### Surface energy, electron affinity, band gap and ionisation energy of films with (11-20) faces

The surface energy, electron affinity, band gap and ionisation energy of 11 films with (11-20) faces, calculated at the PBEsol level with GPAW 26.7.0, are listed in the table.

\begin{tabular}{lrrrrrr}
\hline
crystal & crystal structure & film & surface energy (J/m²) & electron affinity (eV) & band gap (eV) & ionisation energy (eV) \\
\hline
Si2Ge3C(11-20) & P3m1 & 7.4 Å & 0.95 & 4.67 & 0.000 & 4.714 \\
Hf2CoAuSn2(11-20) & R3m & 4.4 Å & 1.74 & 4.05 & 0.151 & 4.204 \\
In2PN(11-20) & R3m & 5.7 Å & 0.73 & 4.53 & 0.420 & 4.949 \\
TiSiC2(11-20) & P3m1 & 4.9 Å & 2.23 & 3.86 & 0.437 & 4.301 \\
Ge2SnS3(11-20) & P3m1 & 5.8 Å & 0.42 & 4.03 & 0.463 & 4.496 \\
GaAlSb2(11-20) & R3m & 8.7 Å & 0.59 & 4.13 & 0.609 & 4.738 \\
NaInSe2(11-20) & R-3m & 6.0 Å & 0.49 & 3.75 & 0.953 & 4.700 \\
AlIn2Sb2N(11-20) & P3m1 & 4.1 Å & 0.21 & 3.68 & 1.526 & 5.205 \\
Pb2SeS(11-20) & R-3m & 4.3 Å & 0.26 & 3.21 & 1.613 & 4.822 \\
ZnS(11-20) & wurtzite & 11.3 Å & 0.49 & 3.60 & 2.538 & 6.136 \\
Al2O3(11-20) & R3m & 4.5 Å & 1.62 & 3.54 & 2.896 & 6.438 \\
\hline
\end{tabular}

The upper end of the band gap range is occupied by Al2O3(11-20) (2.896 eV) and the lower end by Si2Ge3C(11-20) (0.000 eV). In most cases, the electron affinity is smaller where the band gap is larger. An exception is provided by GaAlSb2(11-20) and TiSiC2(11-20): GaAlSb2(11-20) has the larger band gap (0.609 eV against 0.437 eV), yet its electron affinity is larger (4.13 eV against 3.86 eV).